Table of formation energy, effective electron mass, density and effective hole mass for crystals that contain arsenic

For 11 crystals that contain arsenic we calculated formation energy, effective electron mass, density and effective hole mass with r2SCAN, using the unnamed plane-wave code, and collected the results in the table.

| crystal | structure | formation energy (eV/atom) | electron mass (mₑ) | density (g/cm³) | hole mass (mₑ) |
|---|---|---|---|---|---|
| AlB5As2P4 | Cm | -0.24 | 0.31 | 3.6 | 0.246 |
| Al5SbAs3P | R3m | -0.54 | 0.34 | 3.6 | 0.294 |
| Sc2AsPO8 | I-4m2 | -2.82 | 0.90 | 4.1 | 2.966 |
| Al5GaIn2Sb4As4 | P1 | -0.19 | 0.25 | 4.5 | 0.234 |
| Ga4In4AsP7 | Pm | -0.42 | 0.09 | 4.6 | 0.188 |
| Al2GaB3As6 | P3m1 | -0.09 | 0.21 | 4.6 | 0.255 |
| Zn3Ga3SbAs2S3 | Cm | -0.62 | 0.15 | 4.8 | 0.182 |
| Al5Ga6InSb9As3 | Cm | -0.30 | 0.09 | 4.9 | 0.124 |
| AlGaIn4As4P2 | P1 | -0.44 | 0.06 | 5.0 | 0.135 |
| In3AsP2 | I-4m2 | -0.38 | 0.05 | 5.0 | 0.120 |
| In5As3P2 | Imm2 | -0.38 | 0.03 | 5.2 | 0.079 |

- Averaged over the 6 crystals that contain indium, the density is 4.9 g/cm³, against 4.1 g/cm³ for the rest.
- In most pairs, the crystal with the higher density has the smaller effective electron mass.
- An exception appears with Sc2AsPO8 (density 4.1 g/cm³, effective electron mass 0.90 mₑ) and AlB5As2P4 (density 3.6 g/cm³, effective electron mass 0.31 mₑ): the crystal with the higher density, Sc2AsPO8, has the larger effective electron mass.

Calculations of this kind do not show whether all of these crystals can be made, and some of them exist only on paper.